### Maximum atomic spin moment, distance to the site's neighbours and maximum gap near the Fermi level of point defects in crystals that contain lutetium

This table collects maximum atomic spin moment, distance to the site's neighbours and maximum gap near the Fermi level for 12 point defects in crystals that contain lutetium, each calculated with PBEsol in the unnamed code.

<table>
<tr><th>crystal</th><th>crystal structure</th><th>defect</th><th>max. spin moment of an atom (μB)</th><th>mean distance to neighbours (Å)</th><th>max. gap near the Fermi level (eV)</th></tr>
<tr><td>LuYO2F2</td><td>R3m</td><td>S-doped, cell of 24 atoms</td><td>0.427</td><td>2.87</td><td>4.51</td></tr>
<tr><td>LuAsO4</td><td>I4_1/amd</td><td>Ge-doped, cell of 48 atoms</td><td>0.128</td><td>1.76</td><td>3.74</td></tr>
<tr><td>SrLu2O4</td><td>Cmcm</td><td>In-doped, cell of 28 atoms</td><td>0.177</td><td>2.58</td><td>1.41</td></tr>
<tr><td>KLuS2</td><td>C2/m</td><td>P-doped, −1.5% biaxial strain in the (10-10) plane, cell of 36 atoms</td><td>0.329</td><td>2.70</td><td>1.57</td></tr>
<tr><td>Lu2NbVO8</td><td>I-4</td><td>Ti-doped, cell of 24 atoms</td><td>0.241</td><td>2.18</td><td>2.36</td></tr>
<tr><td>LuAlGa2O6</td><td>R3</td><td>Mg-doped, cell of 40 atoms</td><td>0.071</td><td>2.06</td><td>3.37</td></tr>
<tr><td>LaLuY2O6</td><td>Pm</td><td>Sr-doped, cell of 30 atoms</td><td>0.370</td><td>2.57</td><td>3.85</td></tr>
<tr><td>LuVO4</td><td>I4_1/a</td><td>Sn-doped, cell of 24 atoms</td><td>0.117</td><td>1.96</td><td>2.44</td></tr>
<tr><td>Lu3GaO6</td><td>R-3</td><td>Cd-doped, cell of 40 atoms</td><td>0.093</td><td>2.19</td><td>3.34</td></tr>
<tr><td>Lu4S5O</td><td>C2</td><td>5% As</td><td>0.343</td><td>2.80</td><td>1.17</td></tr>
<tr><td>LuYCl6</td><td>–</td><td>S-doped, sheet, cell of 32 atoms</td><td>0.615</td><td>2.67</td><td>3.38</td></tr>
<tr><td>LuScSi2O7</td><td>C2</td><td>P-doped, cell of 33 atoms</td><td>0.296</td><td>2.17</td><td>2.54</td></tr>
</table>

At the top of the range in maximum gap near the Fermi level stands S-doped LuYO2F2 with 4.51 eV. At the bottom stands Lu4S5O with 5% As with 1.17 eV. In this table, maximum atomic spin moment and maximum gap near the Fermi level show no clear relation. A mean maximum gap near the Fermi level of 3.91 eV holds for the 3 crystals that contain yttrium, against 2.44 eV for the rest.